For each of 9 crystals that contain oxygen, the table shows the mean nearest-neighbour distance and formation energy. These figures were computed with SevenNet-0, using SevenNet.

```
crystal     structure  mean nearest-neighbour distance (Å)  formation energy (eV/atom)
Hf2O        CdI2 type                               2.2950                     -1.8831
HfSi3O8           R3m                               1.6451                     -2.9255
CaOsSeO2       P4/mmm                               2.2561                     -1.2290
Sr3HfSn2O9       Cmmm                               2.2224                     -2.6250
LuTaO4             Pc                               1.9688                     -3.3049
NbO2F            Amm2                               1.9421                     -2.6643
Mg4ZnO5          R-3m                               2.1295                     -2.4524
Zn5HgO6          P3m1                               2.0206                     -1.2322
Ba2Pt3O8         R-3m                               2.1382                     -1.2516
```

In most pairs of crystals, the one with the higher formation energy also has the larger mean nearest-neighbour distance. Not every crystal fits. Zn5HgO6 has the higher formation energy (-1.2322 eV/atom, against -2.6250 eV/atom for Sr3HfSn2O9) but the smaller mean nearest-neighbour distance (2.0206 Å, against 2.2224 Å). Among these crystals, Hf2O has the largest mean nearest-neighbour distance (2.2950 Å) and HfSi3O8 the smallest mean nearest-neighbour distance (1.6451 Å).